### Calculated surface energy, work function and density of states near the Fermi level of films that contain nickel

With PBE in GPAW, the surface energy, work function and density of states near the Fermi level were calculated for 9 films that contain nickel, and the table collects the results.

```
crystal,crystal structure,film,surface energy (J/m²),work function (eV),DOS within 0.2 eV of the Fermi level (states/eV per atom)
BaNi2As2(100),I4/mmm,6.2 Å,0.750,3.401,0.782
Hf2NiRu(110),P4/mmm,9.1 Å,1.780,4.135,0.831
NiPtSiGe(100),Pmn2_1,5.3 Å,1.312,4.528,0.449
Ni2AsI(11-20),P-6m2,7.5 Å,0.225,4.612,0.630
TiNiSi4(11-20),R-3m,5.5 Å,1.456,4.655,0.591
NiCu2Pt(010),C2/m,8.0 Å,1.902,4.715,1.061
NiCu5(001),P2/m,18.7 Å,1.328,4.807,0.483
Ni3Mo(100),Pmmn,4.2 Å,2.162,5.004,0.895
CoNiW2(110),Pmmm,10.9 Å,2.610,5.100,0.929
```

Of the crystals listed, CoNiW2(110) has the largest work function, at 5.100 eV, and BaNi2As2(100) the smallest work function, at 3.401 eV. On the whole, the surface energy rises with the work function, though not in every case.

An exception is Ni2AsI(11-20): its work function is larger than that of Hf2NiRu(110) (4.612 eV against 4.135 eV), yet its surface energy is lower (0.225 J/m² against 1.780 J/m²). Ni2AsI(11-20) and TiNiSi4(11-20) have nearly the same work function, 4.612 eV and 4.655 eV, but clearly different values of surface energy, 0.225 J/m² and 1.456 J/m².